Below are 13 crystals of space group R3m. For each, the Fermi velocity and formation energy were calculated with rVV10, using the unnamed plane-wave code.

| crystal | mean Fermi velocity (×10⁵ m/s) | formation energy (eV/atom) |
|---|---|---|
| SnGeSiC | 7.7 | 0.2167 |
| NbSnPbC | 6.3 | 0.2817 |
| TaSeS | 2.5 | -0.9411 |
| TaSnPbC | 6.4 | 0.2854 |
| TaGeSnC | 6.4 | 0.3284 |
| SiSnPbC | 7.6 | 0.2050 |
| NbSeS | 2.1 | -0.9829 |
| DySnPBr | 1.2 | -1.1679 |
| CdSnTeSe | 4.6 | -0.3713 |
| GePbTeC | 3.3 | 0.6971 |
| TaTeS | 2.3 | -0.6706 |
| HfSiSnC | 3.6 | 0.2642 |
| ReSeS | 2.6 | -0.1885 |

The formation energy reaches its maximum for GePbTeC and its minimum for DySnPBr. The two values are 0.6971 eV/atom and -1.1679 eV/atom. The formation energy and the Fermi velocity tend to rise together. Where the formation energy is higher, the Fermi velocity is mostly higher too. GePbTeC is an exception. Its formation energy is higher than that of SiSnPbC (0.6971 eV/atom against 0.2050 eV/atom). Yet its Fermi velocity, 3.3 ×10⁵ m/s, is lower than that of SiSnPbC, 7.6 ×10⁵ m/s. On average, the formation energy is 0.3255 eV/atom for the 7 crystals that contain carbon, and -0.7204 eV/atom for the rest.